Listed here are 6 niobium vacancies in crystals that contain carbon with their defect formation energy and outward shift of the neighbours. All values were calculated with SevenNet-l3i5 in SevenNet.

```
crystal     crystal structure                                              defect  defect formation energy (eV)  mean outward shift of neighbours (Å)
Ta3Nb2C5                 R-3m                        Nb vacancy, cell of 39 atoms                          3.90                                   0.1
Hf4Nb2C3N3                 Pm  Nb vacancy (next to 4 C and 2 N), cell of 23 atoms                          3.99                                   0.1
Ti2NbCN2                 Amm2  Nb vacancy (next to 2 C and 4 N), cell of 23 atoms                          3.46                                   0.0
TaNbCN                    P-6          Nb vacancy (6-fold site), cell of 35 atoms                          4.87                                   0.1
NbSiC2                    R3m                        Nb vacancy, cell of 27 atoms                          4.38                                   0.1
TaNbC2                   R-3m                        Nb vacancy, cell of 27 atoms                          3.75                                   0.1
```

There is a tendency for the defect formation energy to be higher where the outward shift of the neighbours is larger.

Defect energies refer to neutral defects, with atoms exchanged with the pure elements.